**Point defects in crystals that contain lithium: change in volume per atom, distance to the site's neighbours and density of states near the Fermi level**

For 9 point defects in crystals that contain lithium I computed the change in volume per atom, distance to the site's neighbours and density of states near the Fermi level with PBEsol in GPAW, and the results are collected in the table below.

| crystal | crystal structure | defect | change in volume (%) | mean distance to neighbours (Å) | DOS within 0.4 eV of the Fermi level (states/eV per atom) |
|---|---|---|---|---|---|
| LiCdSn | P6_3/mmc | 16.7% Zn | -2.93 | 2.6199 | 0.32 |
| Na5Li3 | Im-3m | Mg-doped, cell of 32 atoms | -1.57 | 3.3396 | 0.50 |
| Li11Mg | P-6m2 | Cd-doped, cell of 48 atoms | -1.33 | 3.0174 | 0.44 |
| LiPd2Sn | Heusler | Co-doped, cell of 32 atoms | -1.02 | 2.6499 | 0.44 |
| Li3Al2 | R-3m | Fe-doped, +1% biaxial strain in the (0001) plane, cell of 35 atoms | -0.57 | 2.8788 | 0.31 |
| LiTlGe | P6_3mc | 25% Sn | 0.47 | 3.0549 | 0.29 |
| SrLiSn | P6_3/mmc | 25% In | 1.40 | 2.9383 | 0.30 |
| Li8AlGa3Rh4 | P-43m | Hg-doped, cell of 32 atoms | 1.98 | 2.6830 | 0.33 |
| Li2GaAu | F-43m | 25% Pb | 5.50 | 2.8562 | 0.27 |

Looking at the distance to the site's neighbours, the extremes are Mg-doped Na5Li3 at 3.3396 Å and LiCdSn with 16.7% Zn at 2.6199 Å. Comparing the distance to the site's neighbours with the density of states near the Fermi level row by row, no consistent pattern shows up. Splitting the table, the 3 crystals that contain tin come to a mean distance to the site's neighbours of 2.7360 Å, and the others to 2.9716 Å.